# On the formation energy, density, mean nearest-neighbour distance and minimum direct gap of crystals that contain sulfur

Using the unnamed code with rVV10, the formation energy, density, mean nearest-neighbour distance and minimum direct gap were computed for 8 crystals that contain sulfur. The table below summarises the results.

\begin{tabular}{lrrrrr}
\hline
crystal & structure & formation energy (eV/atom) & density (g/cm³) & mean nearest-neighbour distance (Å) & minimum direct gap (eV) \\
\hline
PtSn2Se3S3 & Cm & -0.4048 & 6.0 & 2.58 & 0.925 \\
WMoSe3S & P3m1 & -0.6148 & 7.4 & 2.53 & 0.841 \\
Sc2GeTe2S2 & R3m & -1.0745 & 4.3 & 2.70 & 0.818 \\
WMo3Te5S3 & Cm & -0.4067 & 7.1 & 2.57 & 0.699 \\
BiSbS3 & C2/m & -0.3790 & 5.4 & 2.60 & 0.621 \\
In2Bi2Te3S3 & Pm & -0.3590 & 6.3 & 2.81 & 0.532 \\
ScGeSbS4 & R3m & -0.9490 & 3.8 & 2.59 & 0.387 \\
Sb6Te4Se4S & Cm & -0.2162 & 5.8 & 2.95 & 0.187 \\
\hline
\end{tabular}

Of the crystals in the table, PtSn2Se3S3 had the largest minimum direct gap, at 0.925 eV, and Sb6Te4Se4S the smallest, at 0.187 eV. A smaller minimum direct gap was usually found in the crystals whose mean nearest-neighbour distance was larger. Compared with ScGeSbS4, Sc2GeTe2S2 had a larger mean nearest-neighbour distance, 2.70 Å against 2.59 Å, and yet a larger minimum direct gap, 0.818 eV against 0.387 eV, contrary to the tendency. The crystals PtSn2Se3S3 and ScGeSbS4 had nearly the same mean nearest-neighbour distance (2.58 Å and 2.59 Å) but clearly different values of minimum direct gap (0.925 eV and 0.387 eV). Averaged over the 3 crystals that contain antimony, the minimum direct gap was 0.398 eV, and over the remaining ones 0.763 eV.

Whether every one of these crystals could be synthesised was not addressed by the calculations. Some were known only as hypothetical structures.